**Results for crystals that contain niobium: Debye temperature and longitudinal speed of sound**

For 15 crystals that contain niobium, the Debye temperature and longitudinal speed of sound were calculated with MACE-MPA-0+D3(BJ) using MACE, and the results are gathered in the following table.

```
crystal	structure	elastic Debye temperature (K)	longitudinal speed of sound (km/s)
NbBiO4	P2/c	374	5.326
NbAsO4	P-1	397	4.674
Y2TaNbO8	P2	456	6.053
NbAs	I4_1md	467	6.787
Li2TaNbO6	Pmm2	483	6.238
Li2NbBiO6	R-3	501	6.096
LaNbSi2O8	I-4m2	514	7.291
KNbWO6	Imma	516	6.452
TaNbAl2O8	Cm	545	7.197
TaNbN2	Imm2	565	7.185
ScNbGe2O8	I-4m2	565	7.745
Li4Nb4SO7	Cm	575	6.911
Li2TaNbO6	R-3	603	6.827
YNbSi2O8	I-4m2	624	8.205
ScNbSi2O8	I-4m2	705	8.902
```

Within this set, ScNbSi2O8 has the highest Debye temperature, at 705 K, whereas NbBiO4 has the lowest Debye temperature, at 374 K. On the whole, crystals with a higher longitudinal speed of sound also tend to have a higher Debye temperature, although the tendency is not without exceptions. An exception can be seen in LaNbSi2O8 compared with Li2TaNbO6 (R-3), since LaNbSi2O8 has a higher longitudinal speed of sound (7.291 km/s as opposed to 6.827 km/s) but a lower Debye temperature (514 K as opposed to 603 K). Another case runs against the trend. Although the longitudinal speed of sound of NbAs is higher than that of Li2NbBiO6 (6.787 km/s versus 6.096 km/s), the Debye temperature of NbAs is lower, at 467 K compared with 501 K. For the 3 crystals that contain silicon, the Debye temperature averages 614 K, whereas for the remaining crystals it averages 504 K. NbAs and Li2TaNbO6 (R-3) share almost the same longitudinal speed of sound (6.787 km/s as against 6.827 km/s), and yet the Debye temperature of NbAs, 467 K, stands clearly apart from the 603 K of Li2TaNbO6 (R-3).